### Band gap and effective electron mass for crystals of space group C2: calculated values

The table below gives the band gap and effective electron mass of 11 crystals of space group C2, as calculated with LDA in SIESTA. Before these calculations, the structures were relaxed with PBEsol. The column with the mean atomic mass is given by the formula alone and is not a calculated result.

| crystal | band gap (eV) | electron mass (mₑ) | mean atomic mass (u) |
|---|---|---|---|
| ScInSi2O7 | 3.5 | 0.54 | 29.8 |
| Mg3ZnGe4O12 | 2.3 | 0.33 | 31.0 |
| MgZn2CdSi2O8 | 2.6 | 0.35 | 32.3 |
| AlGaP2S8 | 1.7 | 0.73 | 34.6 |
| MgZn3Ge4O12 | 2.2 | 0.29 | 35.1 |
| KInP2S7 | 1.9 | 1.35 | 40.0 |
| Y2Sc2GaInN6 | 1.0 | 0.39 | 44.7 |
| RbK3Ta4O12 | 3.5 | 2.77 | 55.9 |
| GeSeS | 1.6 | 0.59 | 61.2 |
| AlGaP2Se8 | 0.9 | 0.58 | 65.9 |
| ZnHg2Te3 | 0.4 | 0.29 | 141.6 |

A mean band gap of 2.8 eV is found for the 5 crystals that contain oxygen, compared with 1.2 eV for the rest. Where the mean atomic mass is higher, the band gap is mostly smaller. This does not hold for RbK3Ta4O12 and AlGaP2S8. The mean atomic mass of RbK3Ta4O12 is higher (55.9 u against 34.6 u), but its band gap is larger, at 3.5 eV against 1.7 eV.